Values for maximum zone-centre phonon frequency without LO shift and minimum direct gap of 17 crystals that contain copper come from PBEsol calculations run in Quantum ESPRESSO 7.5. The mean atomic mass needs no calculation, just the formula.

| crystal | structure | max. phonon at Γ, no LO shift (cm⁻¹) | mean atomic mass (u) | minimum direct gap (eV) |
|---|---|---|---|---|
| BaCu2S2 | I4/mmm | 302.0 | 65.7 | 0.341 |
| CuAgO | Cmme | 680.2 | 62.5 | 0.368 |
| CuSbS2 | P3m1 | 324.6 | 62.4 | 0.414 |
| Cu2S | R-3m | 398.5 | 53.1 | 0.709 |
| Cu3TeS3Cl | R3m | 352.3 | 56.2 | 0.777 |
| Al2CuAsTe2 | I-4m2 | 363.6 | 74.6 | 0.801 |
| CsCuSe2 | Cmcm | 309.6 | 88.6 | 0.828 |
| SrCu2Se2 | I4/mmm | 188.8 | 74.5 | 0.849 |
| CuInS2 | R-3m | 432.0 | 60.6 | 1.124 |
| BaCu2O2 | I4_1/amd | 616.0 | 59.3 | 1.265 |
| ScCuS2 | P3m1 | 371.7 | 43.2 | 1.482 |
| TaCu3Te4 | P-43m | 226.2 | 110.2 | 1.486 |
| CuTeCN | R3m | 2175.6 | 54.3 | 1.518 |
| Cu2SiO3 | Cmc2_1 | 1017.5 | 33.9 | 1.522 |
| CuBS2 | I-42d | 661.5 | 34.6 | 1.619 |
| CuCSN | R3m | 2194.0 | 30.4 | 2.395 |
| AlCuCl4 | P-42c | 500.4 | 38.7 | 2.748 |

The maximum zone-centre phonon frequency without LO shift ranges from 188.8 cm⁻¹ for SrCu2Se2 to 2194.0 cm⁻¹ for CuCSN. A higher maximum zone-centre phonon frequency without LO shift usually goes with a lower mean atomic mass. An exception: CuAgO has a higher maximum zone-centre phonon frequency without LO shift than ScCuS2 (680.2 cm⁻¹, 371.7 cm⁻¹), and still its mean atomic mass is higher (62.5 u, 43.2 u).